Table: band gaps of crystals that contain scandium

Calculations with LDA in FLEUR MaX-R8.1 gave the band gaps listed here. The table holds 7 crystals that contain scandium. The atomic positions and cells were first relaxed with r2SCAN. Unlike the other columns, the mean atomic mass is not computed. The formula gives it.

\begin{tabular}{lrr}
\hline
crystal & mean atomic mass (u) & band gap (eV) \\
\hline
CsScI4 (Cmmm) & 114.2 & 1.537 \\
ScRh (CsCl type) & 73.9 & 0.000 \\
Y6Sc4GaInN12 (C2/m) & 44.4 & 0.375 \\
YSc2InN4 (I4/mmm) & 43.7 & 0.601 \\
LiScGe (P6\_3mc) & 41.5 & 0.000 \\
ScGaO3 (P6\_3/mmc) & 32.5 & 2.809 \\
Sc3AlN4 (P2/m) & 27.2 & 0.146 \\
\hline
\end{tabular}

In this table, mean atomic mass and band gap show no clear relation.